Young's modulus, longitudinal speed of sound, volume per atom and entropy at 298 K of crystals of two elements

The table lists the Young's modulus, longitudinal speed of sound, volume per atom and entropy at 298 K of 14 crystals of two elements, all calculated with PET-OMAD-S in UPET.

\begin{tabular}{lrrrrr}
\hline
crystal & structure & Young's modulus (GPa) & longitudinal speed of sound (km/s) & volume per atom (Å³) & entropy at 298 K (J/(K·mol of atoms)) \\
\hline
K2S & antifluorite & 27.0 & 4.2 & 32.88 & 40 \\
Ca2Si & Pnma & 57.4 & 5.5 & 26.52 & 32 \\
SrGa2 & P6/mmm & 66.3 & 3.9 & 25.02 & 42 \\
LuZn & CsCl type & 95.3 & 3.5 & 20.10 & 45 \\
AlAg3 & Cu3Au type & 79.3 & 4.0 & 16.21 & 40 \\
TaMo2 & Fmmm & 210.7 & 5.1 & 16.02 & 31 \\
Pd2Si & antifluorite & 97.9 & 5.0 & 15.03 & 31 \\
TiSi2 & Cmcm & 238.4 & 8.0 & 13.91 & 20 \\
Ag2O & CdI2 type & 88.2 & 4.2 & 13.67 & 35 \\
LuN & rock salt & 325.8 & 5.3 & 12.68 & 25 \\
Ni4W & I4/m & 259.3 & 5.5 & 11.28 & 29 \\
AlN & wurtzite & 292.1 & 10.4 & 10.47 & 11 \\
Mn3Fe & Cu3Au type & 324.6 & 7.0 & 10.22 & 27 \\
Si3C5 & P-43m & 519.1 & 12.8 & 9.13 & 7 \\
\hline
\end{tabular}

On the whole, the entropy at 298 K is lower where the longitudinal speed of sound is higher, although the rule is not strict. Ca2Si and TaMo2 provide a counterexample. The longitudinal speed of sound of Ca2Si is higher (5.5 km/s against 5.1 km/s), but the entropy at 298 K of Ca2Si is higher (32 J/(K·mol of atoms) against 31 J/(K·mol of atoms)). If we separate the 4 crystals that contain silicon from the rest, their mean entropy at 298 K is 22 J/(K·mol of atoms), compared with 32 J/(K·mol of atoms) for the rest.